## Crystals that contain oxygen compared by band gap, effective hole mass and effective electron mass

Each row of the table belongs to one of 8 crystals that contain oxygen and shows its band gap, effective hole mass and effective electron mass, as SIESTA 5.4.2 calculates them with vdW-DF-C09. A relaxation with PBE precedes these calculations and supplies the structures.

| crystal | structure | band gap (eV) | hole mass (mₑ) | electron mass (mₑ) |
|---|---|---|---|---|
| La2YSc3O9 | P-3m1 | 2.600 | 1.065 | 0.66 |
| Mg3CdO4 | C2/m | 2.193 | 1.216 | 0.27 |
| TiO2 | Pbca | 2.314 | 1.479 | 1.70 |
| Si3GeO8 | R3m | 4.564 | 1.742 | 0.75 |
| CsLiNb2O6 | R3m | 2.848 | 1.824 | 1.43 |
| La3BiCl4O4 | I4mm | 3.836 | 2.181 | 0.70 |
| YNbO4 | Cmmm | 2.096 | 2.229 | 0.83 |
| La2LuAlO6 | Pm | 3.606 | 2.946 | 0.50 |

The smallest band gap belongs to YNbO4 (2.096 eV), the largest band gap to Si3GeO8 (4.564 eV). Knowing the effective hole mass of a crystal in this table tells us little about its band gap.